Mean nearest-neighbour distance and density of crystals that contain cobalt

Using RPBE in the unnamed plane-wave code, the mean nearest-neighbour distance and density were calculated for 18 crystals that contain cobalt, and the results are tabulated below. Mean atomic masses are given for reference and follow from the formulae.

| crystal | mean nearest-neighbour distance (Å) | density (g/cm³) | mean atomic mass (u) |
|---|---|---|---|
| Ta3Co3SiGe2 (P-6) | 2.4606 | 11.592 | 99.2 |
| CoMo (P4/mmm) | 2.5604 | 9.429 | 77.4 |
| CoTe (NiAs type) | 2.6404 | 8.600 | 93.3 |
| Co4SiGe (P-6m2) | 2.3444 | 8.188 | 56.1 |
| ZrCoAs (half-Heusler) | 2.5452 | 7.361 | 75.0 |
| FeCo2Si (Heusler) | 2.4567 | 7.340 | 50.4 |
| CrCo2Si (Heusler) | 2.4576 | 7.191 | 49.5 |
| ZrCoAs (P-42m) | 2.5697 | 7.032 | 75.0 |
| VCo2Si (Heusler) | 2.4740 | 7.012 | 49.2 |
| ZrCoAs (P4_2/mmc) | 2.5951 | 7.003 | 75.0 |
| CoCuSbP (P3m1) | 2.3941 | 6.936 | 68.8 |
| ZrCoAs (P4/nmm) | 2.6117 | 6.757 | 75.0 |
| Ti3Co3SiGe2 (P-6) | 2.4385 | 6.590 | 54.9 |
| Mg2Co3Ni3C2 (P-4m2) | 2.0650 | 6.328 | 42.6 |
| Ba2CoMoO6 (Fm-3m) | 2.1649 | 6.325 | 52.6 |
| TiAlCo2 (P4/mmm) | 2.5498 | 6.270 | 48.2 |
| Li2Co3Ni3C2 (P-4m2) | 2.0339 | 6.080 | 39.1 |
| CoSi2 (fluorite) | 2.3338 | 4.883 | 38.4 |

CoTe has the largest mean nearest-neighbour distance (2.6404 Å), while Li2Co3Ni3C2 has the smallest mean nearest-neighbour distance (2.0339 Å). The mean atomic mass and the mean nearest-neighbour distance broadly move together: crystals with a higher mean atomic mass generally have a larger mean nearest-neighbour distance. CoCuSbP and TiAlCo2 run against this: CoCuSbP has the higher mean atomic mass (68.8 u against 48.2 u), yet its mean nearest-neighbour distance is smaller, 2.3941 Å against 2.5498 Å.

Some of these crystals exist only on paper, and calculations like these do not show which of them can be made.